The work function and net spin moment per atom of films with (10-10) faces

The table lists the work function and net spin moment per atom of 10 films with (10-10) faces. All values were calculated with PBE in VASP 6.6.1.

```
crystal           crystal structure                     film  work function (eV)  net moment per atom (μB)
Mn2Fe4Ni3(10-10)                  –  10 Å, Mn at the surface                 3.9                      2.26
Co(10-10)                  P6_3/mmc                    8.6 Å                 4.8                      1.70
CrSb(10-10)               NiAs type                   10.4 Å                 4.8                      1.47
Co2Rh(10-10)              CdI2 type                    6.8 Å                 4.6                      1.44
CoRh(10-10)                    R-3m                    4.6 Å                 4.7                      1.37
CoPt(10-10)                    R-3m                    4.7 Å                 5.1                      1.17
NbMnAs2(10-10)                P-3m1                   12.4 Å                 4.8                      0.84
FeGe(10-10)                  P6/mmm                   15.8 Å                 4.5                      0.77
Fe3Si2Ge(10-10)                   –   7 Å, Ge at the surface                 4.5                      0.56
Zn3CuO4(10-10)                    –  11 Å, Cu at the surface                 6.0                      0.09
```

The work function ranges from 3.9 eV for Mn2Fe4Ni3(10-10) to 6.0 eV for Zn3CuO4(10-10). Knowing the net spin moment per atom of a crystal here says little about its work function. If only the 3 crystals that contain iron are counted, the mean work function is 4.3 eV. The other crystals give a mean of 5.0 eV.